Calculations with r2SCAN in GPAW 26.7.0 gave the band gap and formation energy of 7 crystals that contain oxygen, which are listed in the table. Mean atomic masses were taken from the formulas, not from the calculations.

| crystal | structure | band gap (eV) | mean atomic mass (u) | formation energy (eV/atom) |
|---|---|---|---|---|
| NbVIr2O8 | Cmm2 | 0.42 | 54.69 | -1.8800 |
| W3GeO8 | Pmmm | 0.00 | 62.68 | -1.8878 |
| La2AlRuO6 | P4/mmm | 0.00 | 50.19 | -2.9177 |
| TaFeO4 | Cmm2 | 1.11 | 50.13 | -2.4596 |
| La2YScO6 | P-3m1 | 2.14 | 50.77 | -3.3734 |
| Sc2Zr2O7 | Fd-3m | 2.35 | 34.94 | -3.5613 |
| SiGeSn2O8 | P2_1 | 2.25 | 38.84 | -2.0214 |

In most pairs of crystals, the one with the larger band gap had the lower mean atomic mass. An example that did not follow was NbVIr2O8 against La2AlRuO6. The band gap was 0.42 eV for NbVIr2O8 and 0.00 eV for La2AlRuO6, yet the mean atomic mass of NbVIr2O8 (54.69 u) was higher than that of La2AlRuO6 (50.19 u).